Density of states near the Fermi level and maximum atomic spin moment of films that contain cobalt

The table below lists the density of states near the Fermi level and maximum atomic spin moment of 12 films that contain cobalt, all calculated with r2SCAN in VASP 6.6.1. For the crystal structures, a relaxation with another method, PBEsol, was done first.

<table>
<tr><th>crystal</th><th>crystal structure</th><th>film</th><th>DOS within 0.2 eV of the Fermi level (states/eV per atom)</th><th>max. spin moment of an atom (μB)</th></tr>
<tr><td>MnCo(11-20)</td><td>WC type</td><td>6.1 Å</td><td>0.9</td><td>3.87</td></tr>
<tr><td>Co3Ru(0001)</td><td>P6_3/mmc</td><td>8.0 Å</td><td>0.9</td><td>1.85</td></tr>
<tr><td>MnGaCo2(110)</td><td>Heusler</td><td>4.0 Å</td><td>0.8</td><td>3.71</td></tr>
<tr><td>MnCoP(010)</td><td>Pnma</td><td>3.4 Å</td><td>0.7</td><td>3.56</td></tr>
<tr><td>SrCo2As2(101)</td><td>I4/mmm</td><td>3.7 Å</td><td>0.7</td><td>1.29</td></tr>
<tr><td>Fe3Co(010)</td><td>Immm</td><td>5.9 Å</td><td>0.6</td><td>2.90</td></tr>
<tr><td>CdCoIrSi(110)</td><td>P4mm</td><td>6.0 Å</td><td>0.5</td><td>1.14</td></tr>
<tr><td>SrCo2P2(101)</td><td>I4/mmm</td><td>7.1 Å</td><td>0.5</td><td>0.01</td></tr>
<tr><td>CoNiSi2(110)</td><td>Pmm2</td><td>8.6 Å</td><td>0.5</td><td>0.61</td></tr>
<tr><td>CoRuSi2(001)</td><td>P2_1</td><td>9.2 Å</td><td>0.4</td><td>0.61</td></tr>
<tr><td>CoSbS(100)</td><td>Pmn2_1</td><td>5.4 Å</td><td>0.4</td><td>1.06</td></tr>
<tr><td>CoS2(001)</td><td>Pa-3</td><td>10.8 Å</td><td>0.3</td><td>1.01</td></tr>
</table>

MnCo(11-20) has the largest maximum atomic spin moment in the table, at 3.87 μB. The smallest maximum atomic spin moment belongs to SrCo2P2(101), at 0.01 μB. As a rough guide, the crystals whose density of states near the Fermi level is higher are mostly also the ones whose maximum atomic spin moment is larger. Compare SrCo2P2(101) with CoS2(001): the density of states near the Fermi level is 0.5 states/eV per atom for SrCo2P2(101) and 0.3 states/eV per atom for CoS2(001), so SrCo2P2(101) has the higher density of states near the Fermi level. Even so, its maximum atomic spin moment of 0.01 μB is smaller than the 1.01 μB of CoS2(001). If you separate out the 3 crystals that contain manganese, their mean maximum atomic spin moment is 3.71 μB, compared with 1.16 μB for the rest.